Summary of band gaps for crystals of space group Cmc2_1

This memo covers 6 crystals of space group Cmc2_1. Their band gaps were calculated with GPAW using RPBE, and the results are tabulated below. Structural relaxation was carried out separately, with PBEsol, prior to these calculations. Mean atomic mass is included for reference. It is set by the formula and is not a calculated quantity.

\begin{tabular}{lrr}
\hline
crystal & mean atomic mass (u) & band gap (eV) \\
\hline
Rb2Se3 & 81.57 & 0.8 \\
ZnCd2Te3 & 112.17 & 1.0 \\
NbSbO5 & 42.09 & 2.5 \\
Ge2N2O & 37.85 & 3.0 \\
Li2GeO3 & 22.42 & 3.9 \\
Si2N2O & 20.04 & 5.2 \\
\hline
\end{tabular}

At the top of the range for band gap is Si2N2O, with 5.2 eV. At the bottom is Rb2Se3, with 0.8 eV. The data suggest that the band gap is generally smaller for crystals with a higher mean atomic mass. ZnCd2Te3 and Rb2Se3 are an exception: the mean atomic mass of ZnCd2Te3 is higher (112.17 u against 81.57 u), but its band gap of 1.0 eV is larger than that of Rb2Se3 (0.8 eV).